Crystals of space group Pmm2, computed Fermi velocity and mean nearest-neighbour distance

For 14 crystals of space group Pmm2, the Fermi velocity and mean nearest-neighbour distance were calculated with PBE using Quantum ESPRESSO 7.5. The results are collected in the following table.

```
crystal   mean Fermi velocity (×10⁵ m/s)  mean nearest-neighbour distance (Å)
NiPdSiGe                            6.11                                 2.39
Ni2SiGe                             5.73                                 2.36
PtIrSi2                             5.15                                 2.43
TaWSiN                              4.53                                 2.31
MgCuPCl                             4.45                                 2.33
MgZnFeNi                            3.71                                 2.61
TiVCu2                              3.27                                 2.59
MgCuPI                              3.22                                 2.46
TaCrCN                              3.11                                 2.11
MnCoNiPd                            3.03                                 2.50
VWC2                                2.92                                 2.15
CrWSiN                              2.65                                 2.17
CoNiCuIr                            2.62                                 2.55
TiWCN                               2.49                                 2.16
```

Of the crystals in the table, MgZnFeNi has the largest mean nearest-neighbour distance (2.61 Å) and TaCrCN the smallest (2.11 Å). Comparing the Fermi velocity with the mean nearest-neighbour distance across the table reveals no clear pattern.